Degree of spin polarisation near the Fermi level, net spin moment per atom and density of states near the Fermi level of selected crystals that contain tin

Calculated values of degree of spin polarisation near the Fermi level, net spin moment per atom and density of states near the Fermi level are tabulated for 17 crystals that contain tin. The method is PBEsol and the program GPAW 26.7.0. Before these calculations, the structures were relaxed with PBE. The mean atomic mass column is obtained from the formula, not from the calculations.

```
crystal                degree of spin polarisation (%)  net moment per atom (μB)  DOS within 0.2 eV of the Fermi level (states/eV per atom)  mean atomic mass (u)
MnSnBi (Fmmm)                                    19.00                      1.01                                                        0.6                 127.5
VSi4SnC4 (P3m1)                                   1.11                      0.21                                                        0.3                  33.0
CrCu2SnS4 (I-42m)                                72.51                      0.26                                                        0.4                  53.3
Mn2CoSn (F-43m)                                  55.11                      1.81                                                        1.4                  71.9
NiCu2SnS4 (I-42m)                                15.57                      0.08                                                        0.7                  54.1
FeCo2SnC (P4/mmm)                                 4.19                      0.46                                                        0.8                  60.9
FeCu2SnS4 (I-42m)                                63.83                      0.49                                                        0.4                  53.7
CrSnS4 (Cmmm)                                    67.82                      0.35                                                        0.5                  49.8
Ba2RuSnO6 (P4/mmm)                               50.46                      0.21                                                        0.4                  59.0
Sr2RuSnO6 (C2/m)                                 98.93                      0.20                                                        0.5                  49.1
Mn3Sn (P6_3/mmc)                                 12.61                      1.26                                                        1.0                  70.9
MnCu2SnS4 (I-42m)                                18.93                      0.61                                                        0.1                  53.6
CaRu2SnO6 (R32)                                  19.36                      0.17                                                        0.7                  45.7
MnPtSn (half-Heusler)                            23.95                      1.24                                                        0.7                 122.9
MnSnSe3 (R3)                                     10.43                      0.69                                                        0.4                  82.1
Mn5NiGeSn (Amm2)                                 11.57                      1.09                                                        0.9                  65.6
Ba2RuSnO6 (Fm-3m)                                86.44                      0.22                                                        0.5                  59.0
```

In this table the mean atomic mass and the degree of spin polarisation near the Fermi level show no clear relation. Splitting the table, the 4 crystals that contain ruthenium average 63.80 % in degree of spin polarisation near the Fermi level, while the others average 28.97 %.

FeCu2SnS4 and MnCu2SnS4 have nearly the same mean atomic mass (53.7 u and 53.6 u) but clearly different degrees of spin polarisation near the Fermi level (63.83 % and 18.93 %). Sr2RuSnO6 has the highest degree of spin polarisation near the Fermi level in the table (98.93 %) and VSi4SnC4 the lowest (1.11 %).